Computed density and volume per atom for a set of elemental crystals

This section collects the density and volume per atom of 12 elemental crystals. Every value was obtained from PBEsol+D4 calculations carried out in VASP 6.6.1.

| crystal | density (g/cm³) | volume per atom (Å³) |
|---|---|---|
| C (C2/m) | 2.2 | 9.15 |
| Si (P6/mmm) | 3.2 | 14.42 |
| Ga (Pm-3m) | 6.4 | 18.05 |
| Sn (I4/mmm) | 7.6 | 25.87 |
| In (I4/mmm) | 7.7 | 24.84 |
| Nb (bcc) | 8.9 | 17.40 |
| Mo (bcc) | 10.5 | 15.17 |
| Pb (bcc) | 11.9 | 28.83 |
| Pd (fcc) | 12.3 | 14.32 |
| W (Pm-3n) | 19.4 | 15.77 |
| Re (P6_3/mmc) | 21.5 | 14.40 |
| Pt (fcc) | 21.9 | 14.81 |

Within this set, the volume per atom of a crystal gives little indication of its density. The relation used throughout is simple: density is mean atomic mass over volume per atom. In units of u and Å³, this quotient times 1.6605 is the density in g/cm³. The volume per atom is nearly identical for Pd and Re, at 14.32 Å³ and 14.40 Å³, but their density differs markedly, being 12.3 g/cm³ and 21.5 g/cm³ respectively.